Calculated band gap, formation energy and lattice parameter a for crystals of space group P-42m that contain sulfur

We start from a table of 12 crystals of space group P-42m that contain sulfur. The columns give the band gap, formation energy and lattice parameter a, which were obtained from PBEsol calculations run in VASP.

| crystal | band gap (eV) | formation energy (eV/atom) | a (Å) |
|---|---|---|---|
| Zr2HfTiS8 | 0.580 | −1.32 | 6.182 |
| TaNbCu6S8 | 1.740 | −0.63 | 5.430 |
| NaCaYCu2S4 | 1.249 | −1.03 | 5.809 |
| Ag2AuAsS4 | 0.000 | 0.01 | 5.539 |
| ZrHf2TiS8 | 0.606 | −1.31 | 6.120 |
| Zn4TeSeS2 | 1.072 | −0.63 | 5.612 |
| Mg4Te2SeS | 1.686 | −1.03 | 6.130 |
| Cu2AuAsS4 | 0.000 | −0.10 | 5.404 |
| Cu8SO3 | 0.683 | −0.32 | 4.334 |
| Mg5Cd3S8 | 2.293 | −1.12 | 5.727 |
| Ag8SO3 | 0.245 | −0.06 | 4.722 |
| Au8SO3 | 0.417 | 0.08 | 4.771 |

The largest lattice parameter a in the table belongs to Zr2HfTiS8 (6.182 Å). The smallest belongs to Cu8SO3 (4.334 Å). As a rule, a higher formation energy tends to come with a smaller lattice parameter a in this table, though not in every case.

An exception appears with Ag2AuAsS4 and Cu8SO3. Although Ag2AuAsS4 has the higher formation energy (0.01 eV/atom against −0.32 eV/atom), its lattice parameter a of 5.539 Å is larger than the 4.334 Å of Cu8SO3. Now follow one element down its group in the periodic table: Cu8SO3 4.334 Å, Ag8SO3 4.722 Å, Au8SO3 4.771 Å. The lattice parameter a rises at each step. Calculations like these do not show whether all of these crystals can be made, and some of them exist only on paper.